Band gap and formation energy of crystals that contain gallium

For 14 crystals that contain gallium, the table gives the band gap and formation energy as PBEsol calculations in Quantum ESPRESSO yield them. The mean atomic mass does not come from the calculations but follows directly from the formula.

| crystal | band gap (eV) | mean atomic mass (u) | formation energy (eV/atom) |
|---|---|---|---|
| GaSnPbH (P3m1) | 0.00 | 99.16 | 0.14 |
| GaIn3Sb3N (Amm2) | 0.00 | 99.18 | 0.09 |
| GaIn3AsN3 (P3m1) | 0.00 | 66.39 | 0.06 |
| Ga3In4Sb6As (R3m) | 0.00 | 105.28 | -0.09 |
| Ga5InSb6 (Cm) | 0.00 | 99.50 | -0.10 |
| GaAlSb2 (Pmc2_1) | 0.45 | 85.06 | -0.11 |
| Ga6InSb5P2 (R3m) | 0.00 | 85.99 | -0.12 |
| Ga6AsP2N3 (P3m1) | 0.00 | 49.77 | -0.21 |
| Al2GaSb2P (Cm) | 0.69 | 66.36 | -0.23 |
| ScAl2GaSe6 (R3) | 0.73 | 64.25 | -0.89 |
| KGaTeO (Pmm2) | 0.00 | 63.10 | -1.04 |
| Y2GaInSe6 (P-6m2) | 0.00 | 83.62 | -1.05 |
| NbGaPb2O6 (P4/mmm) | 1.14 | 67.30 | -1.93 |
| TiAlGa2O6 (R3) | 0.00 | 31.03 | -2.41 |

GaSnPbH has the highest formation energy in the table, 0.14 eV/atom, and TiAlGa2O6 the lowest, -2.41 eV/atom. Crystals with a higher mean atomic mass tend to have a higher formation energy as well. NbGaPb2O6 and Ga6AsP2N3 run against this trend: NbGaPb2O6 has the higher mean atomic mass (67.30 u against 49.77 u), yet its formation energy is lower, -1.93 eV/atom against -0.21 eV/atom. Another pair runs against the tendency. Although Ga6InSb5P2 shows the higher mean atomic mass (85.99 u, compared with 66.39 u for GaIn3AsN3), its formation energy of -0.12 eV/atom is lower than that of GaIn3AsN3 (0.06 eV/atom). For Al2GaSb2P the mean atomic mass is 66.36 u and for NbGaPb2O6 it is 67.30 u, almost the same, but the formation energy reaches -0.23 eV/atom and -1.93 eV/atom respectively.

Measured band gaps are usually larger than those that PBEsol gives. Calculations of this kind do not show whether all of these crystals can be made, and some of them exist only on paper.